Below are 8 sheets that contain germanium with their effective hole mass, layer spacing, electron affinity and ionisation energy. Every value comes from an rVV10 calculation in the unnamed plane-wave code.

| crystal | form | hole mass (mₑ) | layer spacing (Å) | electron affinity (eV) | ionisation energy (eV) |
|---|---|---|---|---|---|
| TiGeTe6 | 2 layers | 0.2 | 6.940 | 4.638 | 4.95 |
| InGeTe3 | 2 layers | 0.2 | 7.165 | 4.906 | 5.38 |
| GeSe | 3 layers | 0.3 | 5.634 | 3.807 | 4.81 |
| GeBi2Te4 | 2 layers | 0.3 | 14.256 | 4.457 | 5.06 |
| GeBiTe3 | 2 layers | 0.5 | 7.227 | 4.734 | 5.19 |
| Ge2SeS | 4 layers | 0.6 | 5.536 | 3.752 | 4.93 |
| Ge3As2P | 2 layers | 0.6 | 6.730 | 4.318 | 5.07 |
| GeS | 2 layers | 1.5 | 5.380 | 3.545 | 5.12 |

Of all entries, InGeTe3 shows the largest electron affinity and GeS the smallest electron affinity. Crystals with a larger electron affinity mostly have a larger layer spacing as well. Compare InGeTe3 with GeBi2Te4: a larger electron affinity for InGeTe3 (4.906 eV against 4.457 eV) comes with a smaller layer spacing (7.165 Å against 14.256 Å). Averaged over the 4 crystals that contain tellurium, the electron affinity is 4.684 eV. For the remaining crystals it is 3.855 eV.